Table of band gaps for crystals of two elements

The table below gives the band gaps of 8 crystals of two elements, as calculated with GLLB-SC in GPAW. The crystal structures had been relaxed with PBE before these calculations were made. The mean atomic mass in the table was not calculated but follows from the formula of each crystal.

| crystal | structure | band gap (eV) | mean atomic mass (u) |
|---|---|---|---|
| OsSi | P2_13 | 0.668 | 109.16 |
| CuI | wurtzite | 2.586 | 95.22 |
| HfO2 | fluorite | 6.557 | 70.16 |
| SiGe | Imm2 | 0.933 | 50.36 |
| CuCl | zinc blende | 2.482 | 49.50 |
| TiO2 | P4_2/nmc | 4.553 | 26.62 |
| SiO2 | P6_422 | 9.597 | 20.03 |
| BN | zinc blende | 6.628 | 12.41 |

A tendency can be seen for the mean atomic mass to be lower where the band gap is larger. Against this tendency, CuI has a larger band gap than SiGe (2.586 eV against 0.933 eV) and still a higher mean atomic mass (95.22 u against 50.36 u). The mean band gap is 6.902 eV among the 3 crystals that contain oxygen and 2.659 eV among the others. Of all crystals listed, SiO2 has the largest band gap, at 9.597 eV, and OsSi the smallest, at 0.668 eV. Similar values of band gap, 6.557 eV for HfO2 and 6.628 eV for BN, go here with clearly different mean atomic masses: 70.16 u and 12.41 u.